We ran r2SCAN calculations in VASP on 12 crystals of space group C2/m that contain oxygen and collected their mean nearest-neighbour distance and formation energy in the table below. Keep in mind that these calculations say nothing about whether every one of these crystals can actually be made. Some exist only on paper.

```json
[
  {"crystal": "Sr6Si2SO", "mean nearest-neighbour distance (Å)": 2.7237, "formation energy (eV/atom)": -1.2853},
  {"crystal": "BaBiO3", "mean nearest-neighbour distance (Å)": 2.2670, "formation energy (eV/atom)": -2.0341},
  {"crystal": "Zr3Hf2O10", "mean nearest-neighbour distance (Å)": 2.1858, "formation energy (eV/atom)": -3.7859},
  {"crystal": "Na2TaO3", "mean nearest-neighbour distance (Å)": 2.1027, "formation energy (eV/atom)": -2.4244},
  {"crystal": "Mg5ZnO6", "mean nearest-neighbour distance (Å)": 2.0954, "formation energy (eV/atom)": -2.7949},
  {"crystal": "LaInAu2O4", "mean nearest-neighbour distance (Å)": 2.0810, "formation energy (eV/atom)": -1.7510},
  {"crystal": "Na3Ti2CoO6", "mean nearest-neighbour distance (Å)": 2.0775, "formation energy (eV/atom)": -2.5195},
  {"crystal": "LaGaAu2O4", "mean nearest-neighbour distance (Å)": 2.0283, "formation energy (eV/atom)": -1.7467},
  {"crystal": "WMoO6", "mean nearest-neighbour distance (Å)": 1.8988, "formation energy (eV/atom)": -2.1468},
  {"crystal": "Ga2In2GeO8", "mean nearest-neighbour distance (Å)": 1.8798, "formation energy (eV/atom)": -1.9343},
  {"crystal": "TaAlO4", "mean nearest-neighbour distance (Å)": 1.8638, "formation energy (eV/atom)": -3.2414},
  {"crystal": "Sr2SO5", "mean nearest-neighbour distance (Å)": 1.7838, "formation energy (eV/atom)": -2.5249}
]
```

In this table, the formation energy and the mean nearest-neighbour distance show no clear relation to each other. The highest formation energy belongs to Sr6Si2SO, with −1.2853 eV/atom, and the lowest formation energy to Zr3Hf2O10, with −3.7859 eV/atom.